**Data set of crystals that contain iodine with minimum direct gaps**

With G0W0@PBE in VASP, the minimum direct gaps were calculated for 10 crystals that contain iodine. The table collects the results. Before these calculations, the crystal structures had been relaxed with r2SCAN+D3(BJ). Unlike the other columns, the mean atomic mass was not calculated but taken from the formula.

```json
[
  {"crystal": "MgI2 (CdI2 type)", "minimum direct gap (eV)": 5.429, "mean atomic mass (u)": 93},
  {"crystal": "ZrI4 (P-43m)", "minimum direct gap (eV)": 4.671, "mean atomic mass (u)": 120},
  {"crystal": "Hg2ICl (I4mm)", "minimum direct gap (eV)": 3.620, "mean atomic mass (u)": 141},
  {"crystal": "AsI3 (R-3)", "minimum direct gap (eV)": 3.140, "mean atomic mass (u)": 114},
  {"crystal": "Bi2S2ICl (Pmn2_1)", "minimum direct gap (eV)": 2.725, "mean atomic mass (u)": 107},
  {"crystal": "AuI (P4_2/ncm)", "minimum direct gap (eV)": 2.700, "mean atomic mass (u)": 162},
  {"crystal": "CuI (P-3m1)", "minimum direct gap (eV)": 2.627, "mean atomic mass (u)": 95},
  {"crystal": "SnI4 (P-43m)", "minimum direct gap (eV)": 2.532, "mean atomic mass (u)": 125},
  {"crystal": "CuI (zinc blende)", "minimum direct gap (eV)": 2.124, "mean atomic mass (u)": 95},
  {"crystal": "SnPbI6 (R3)", "minimum direct gap (eV)": 1.757, "mean atomic mass (u)": 136}
]
```

At the top end of the minimum direct gap range stands MgI2 with 5.429 eV. The bottom end is SnPbI6 with 1.757 eV. Between mean atomic mass and minimum direct gap there is no evident trend across the listed crystals.